This page collects the density of states near the Fermi level and lattice parameter a of 7 crystals of space group P-3m1 that contain nitrogen, as calculated with PBE+rVV10L in VASP 6.6.1.

| crystal | DOS within 0.2 eV of the Fermi level (states/eV per atom) | a (Å) |
|---|---|---|
| HfRu2N3 | 0.64 | 3.26 |
| Zr2MoN3 | 0.52 | 3.21 |
| HfMo2N3 | 0.50 | 3.10 |
| WMoN2 | 0.45 | 2.85 |
| Zr2TiN3 | 0.35 | 3.17 |
| Hf2CrN3 | 0.32 | 3.16 |
| Zr2HfN3 | 0.31 | 3.23 |

Of all the entries, HfRu2N3 comes out with the largest lattice parameter a (3.26 Å) and WMoN2 with the smallest lattice parameter a (2.85 Å). We see no consistent pattern between the density of states near the Fermi level and the lattice parameter a among these entries. Taking only the 3 crystals that contain molybdenum, the mean lattice parameter a is 3.05 Å. For the others it is 3.21 Å.